The values in the following table are density, mean nearest-neighbour distance and formation energy for 9 crystals of space group P4mm that contain sulfur, all computed with PBE in VASP 6.6.1.

| crystal | density (g/cm³) | mean nearest-neighbour distance (Å) | formation energy (eV/atom) |
|---|---|---|---|
| Ta3SbS10 | 3.019 | 2.334 | −0.304 |
| Zn4Te2SeS | 5.795 | 2.583 | −0.282 |
| CaHfSb2S2 | 6.187 | 2.698 | −0.960 |
| BaHfS3 | 5.462 | 2.704 | −1.827 |
| HfPbSb2S2 | 7.716 | 2.718 | −0.493 |
| SrHfSb2S2 | 6.436 | 2.759 | −0.982 |
| LaCeTa2S2 | 8.108 | 2.764 | −0.743 |
| BaHfSb2S2 | 6.613 | 2.805 | −0.970 |
| In8Te3Se2S3 | 6.362 | 3.083 | −0.122 |

Of all entries, In8Te3Se2S3 shows the largest mean nearest-neighbour distance (3.083 Å) and Ta3SbS10 the smallest (2.334 Å). Broadly, a larger mean nearest-neighbour distance comes with a higher density in this table, although the pattern is not strict.

In8Te3Se2S3 and HfPbSb2S2 go against this tendency. In8Te3Se2S3 has the larger mean nearest-neighbour distance (3.083 Å against 2.718 Å), yet its density is lower (6.362 g/cm³ against 7.716 g/cm³). Down the group the mean nearest-neighbour distance increases step by step: CaHfSb2S2 2.698 Å, SrHfSb2S2 2.759 Å, BaHfSb2S2 2.805 Å.